All values in the table are calculated results: the elastic constant C44 and volume per atom of 13 crystals with the rock-salt structure, obtained with AM05 in SIESTA 5.4.2.

| crystal | C44 (GPa) | volume per atom (Å³) |
|---|---|---|
| VC | 198 | 8.748 |
| TiC | 178 | 9.902 |
| NbN | 82 | 10.540 |
| ScN | 170 | 11.197 |
| TaB | 131 | 11.812 |
| HfC | 177 | 12.204 |
| CaO | 80 | 13.745 |
| NaH | 22 | 14.218 |
| TaGe | 27 | 17.642 |
| PbO | 32 | 17.808 |
| KH | 10 | 23.112 |
| YAs | 41 | 23.897 |
| KCl | 7 | 32.209 |

In general, the elastic constant C44 goes down as the volume per atom goes up, although not in every case. This does not hold for HfC and NbN, though: the volume per atom of HfC is larger (12.204 Å³ compared with 10.540 Å³), yet its elastic constant C44 is higher than that of NbN (177 GPa compared with 82 GPa). The largest volume per atom we found belongs to KCl, at 32.209 Å³. The smallest belongs to VC, at 8.748 Å³.